None of the values below were measured. The mean nearest-neighbour distance, Debye temperature, Young's modulus and formation energy of these 8 crystals of two elements were calculated with PET-OMAD-S in UPET.

| crystal | structure | mean nearest-neighbour distance (Å) | elastic Debye temperature (K) | Young's modulus (GPa) | formation energy (eV/atom) |
|---|---|---|---|---|---|
| LiI | zinc blende | 2.740 | 82 | 5.91 | −1.331 |
| TaMo2 | I4/mmm | 2.725 | 338 | 224.37 | −0.148 |
| HfPt | Cmcm | 2.721 | 243 | 167.83 | −1.124 |
| WMo3 | Fm-3m | 2.716 | 375 | 265.36 | −0.003 |
| PdIr | P4/mmm | 2.710 | 370 | 329.96 | 0.174 |
| AlSb | zinc blende | 2.665 | 282 | 73.01 | −0.118 |
| Nb3Ir | Pm-3n | 2.633 | 352 | 224.80 | −0.413 |
| TiSi | Cmmm | 2.626 | 463 | 133.71 | −0.623 |

As a rule, the Debye temperature falls as the mean nearest-neighbour distance rises in this table. Not every pair fits. With a mean nearest-neighbour distance of 2.716 Å, WMo3 is ahead of AlSb at 2.665 Å, but its Debye temperature of 375 K is higher than the 282 K of AlSb. TiSi tops the list for Debye temperature with 463 K, while LiI comes last with 82 K.